Table of mean nearest-neighbour distance and density, crystals of space group Cm

This table holds calculated mean nearest-neighbour distance and density for 6 crystals of space group Cm. The method was PBE, and the program was the unnamed code. The mean atomic mass was not computed in these runs. It is set by the composition.

\begin{tabular}{lrrr}
\hline
crystal & mean atomic mass (u) & mean nearest-neighbour distance (Å) & density (g/cm³) \\
\hline
ZrWSb2O2 & 91.76 & 2.24 & 6.8 \\
SiGe5Sn2 & 78.58 & 2.51 & 4.9 \\
ScBSb2 & 74.82 & 2.37 & 5.9 \\
Ti4Mo4C5 & 48.87 & 2.09 & 6.7 \\
Sc3GaInN5 & 38.94 & 2.19 & 5.6 \\
Si8GeSn2C5 & 37.17 & 2.01 & 3.9 \\
\hline
\end{tabular}

Of all entries, SiGe5Sn2 shows the largest mean nearest-neighbour distance, 2.51 Å. At the other end is Si8GeSn2C5, with 2.01 Å. A larger mean nearest-neighbour distance usually goes with a higher mean atomic mass in this table. Compare SiGe5Sn2 and ZrWSb2O2. SiGe5Sn2 has the larger mean nearest-neighbour distance, 2.51 Å against 2.24 Å. Its mean atomic mass, 78.58 u, is still lower than the 91.76 u of ZrWSb2O2.